# Crystals that contain magnesium: Poisson's ratio, mean nearest-neighbour distance and longitudinal speed of sound

For 12 crystals that contain magnesium we have calculated the Poisson's ratio, mean nearest-neighbour distance and longitudinal speed of sound with SevenNet-l3i5, and the runs were done in SevenNet 0.13.0. The results are tabulated below.

| crystal | structure | Poisson's ratio | mean nearest-neighbour distance (Å) | longitudinal speed of sound (km/s) |
|---|---|---|---|---|
| Mg6ZnO7 | C2/m | 0.23 | 2.123 | 8.22 |
| Mg3NiSi2O8 | Pmc2_1 | 0.25 | 1.772 | 7.79 |
| MgZnSi2GeO8 | Cm | 0.25 | 1.726 | 6.56 |
| Mg4SiGe2SnO12 | P1 | 0.30 | 1.820 | 6.39 |
| MgHfO3 | Cm | 0.34 | 2.052 | 5.62 |
| MgZn2S3 | P3m1 | 0.33 | 2.372 | 5.46 |
| Mg2ZnCd3O6 | Cm | 0.37 | 2.053 | 5.28 |
| Mg2ZnHgO4 | P4mm | 0.36 | 2.097 | 4.84 |
| MgZn3Se2S2 | R3m | 0.34 | 2.414 | 4.67 |
| MgTiInC | P-6m2 | 0.32 | 2.408 | 4.67 |
| MgZnCd2S4 | P3m1 | 0.36 | 2.456 | 4.55 |
| Mg2Pt | P6_222 | 0.38 | 2.740 | 3.84 |

Mean nearest-neighbour distance runs from 1.726 Å for MgZnSi2GeO8 up to 2.740 Å for Mg2Pt. By and large, the mean nearest-neighbour distance falls as the longitudinal speed of sound rises. Crystals whose longitudinal speed of sound is higher tend to have a mean nearest-neighbour distance that is smaller. Mg6ZnO7 goes against this: its longitudinal speed of sound is higher than that of Mg4SiGe2SnO12 (8.22 km/s against 6.39 km/s), yet its mean nearest-neighbour distance is larger (2.123 Å against 1.820 Å).